Exercise: density of states near the Fermi level, maximum shift of a host atom, outward shift of the neighbours and defect formation energy for a set of point defects in crystals that contain nitrogen

In the table, 11 point defects in crystals that contain nitrogen appear with their density of states near the Fermi level, maximum shift of a host atom, outward shift of the neighbours and defect formation energy. Each value was calculated with PBE in VASP.

```
crystal	crystal structure	defect	DOS within 0.4 eV of the Fermi level (states/eV per atom)	max. shift of a host atom (Å)	mean outward shift of neighbours (Å)	defect formation energy (eV)
TaMoN2	P3m1	Mo vacancy (site 1 of 2), cell of 31 atoms	0.3	0.16	0.05	1.728
ZrMoN2	P-6	Mo vacancy (site 2 of 3), cell of 35 atoms	0.3	0.14	0.08	4.031
MoN	P6_3mc	Mo vacancy (site 1 of 2), cell of 31 atoms	0.4	0.13	0.00	0.085
W4MoN5	P-6m2	Mo vacancy, cell of 39 atoms	0.5	0.13	0.00	-1.427
Hf3TiC3N	R3m	C vacancy (site 2 of 3), cell of 31 atoms	0.2	0.11	0.08	1.455
ZrHf2CN2	I4/mmm	Zr vacancy, cell of 29 atoms	0.2	0.09	0.06	5.383
Ti2CN	R-3m	N vacancy, cell of 27 atoms	0.3	0.09	0.08	2.308
Hf4C3N	Pm-3m	N vacancy, cell of 31 atoms	0.2	0.08	0.08	3.779
Al3GaPN3	P3m1	Al-on-Ga antisite, cell of 32 atoms	0.1	0.06	-0.06	-1.754
TaMo2N3	Pmm2	Mo-on-Ta antisite, cell of 24 atoms	0.5	0.03	0.01	1.608
Ta2NbN3	P-6m2	Nb-on-Ta antisite, cell of 24 atoms	0.1	0.01	0.01	-0.060
```

At one end of the range stood the Zr vacancy in ZrHf2CN2, with a defect formation energy of 5.383 eV, the highest defect formation energy in the table. At the other end stood the Al-on-Ga antisite in Al3GaPN3, with −1.754 eV. When the crystals were compared by outward shift of the neighbours and by defect formation energy, a larger outward shift of the neighbours was mostly matched by a higher defect formation energy.

For the C vacancy in Hf3TiC3N compared with the Zr vacancy in ZrHf2CN2, the tendency was reversed. The outward shift of the neighbours was 0.08 Å against 0.06 Å, while the defect formation energy was 1.455 eV against 5.383 eV, so the C vacancy in Hf3TiC3N had the larger outward shift of the neighbours and still the lower defect formation energy. Taking only the 3 crystals that contain hafnium, we obtained a mean defect formation energy of 3.539 eV, compared with 0.815 eV for all others. The defects carried no charge. Their energies assumed that atoms were exchanged with the pure elements.